### Computed mean nearest-neighbour distance and formation energy for crystals of space group P3m1

The table that follows reports the mean nearest-neighbour distance and formation energy of 13 crystals of space group P3m1, each calculated with SevenNet-l3i5 in SevenNet.

| crystal | mean nearest-neighbour distance (Å) | formation energy (eV/atom) |
|---|---|---|
| TiSi2SnO8 | 1.664 | −2.4426 |
| Cu4SiGeO8 | 1.823 | −1.0927 |
| GaAlN2 | 1.922 | −0.9784 |
| Ti2NbMoN4 | 2.154 | −1.1061 |
| YScO3 | 2.179 | −3.4371 |
| La2YAlO6 | 2.232 | −3.0350 |
| MnCr2CoGe2 | 2.465 | −0.1119 |
| Pt7Si2Ge2 | 2.471 | −0.4387 |
| Zn2Hg2TeSe2S | 2.539 | −0.3726 |
| CuSbTeSe | 2.562 | −0.0847 |
| Ge5Sn3 | 2.610 | 0.0482 |
| Zn5HgTe6 | 2.694 | −0.4224 |
| GaAuPdSn | 2.701 | −0.3461 |

The largest mean nearest-neighbour distance in the table belongs to GaAuPdSn (2.701 Å), and the smallest belongs to TiSi2SnO8 (1.664 Å). The mean nearest-neighbour distance and the formation energy largely move together, so a larger mean nearest-neighbour distance mostly comes with a higher formation energy. Compare YScO3 with Cu4SiGeO8. The mean nearest-neighbour distance is larger for YScO3 (2.179 Å against 1.823 Å), but the formation energy of YScO3 is lower (−3.4371 eV/atom against −1.0927 eV/atom). Ti2NbMoN4 and YScO3 have nearly the same mean nearest-neighbour distance (2.154 Å and 2.179 Å), but their formation energy differs clearly, at −1.1061 eV/atom and −3.4371 eV/atom.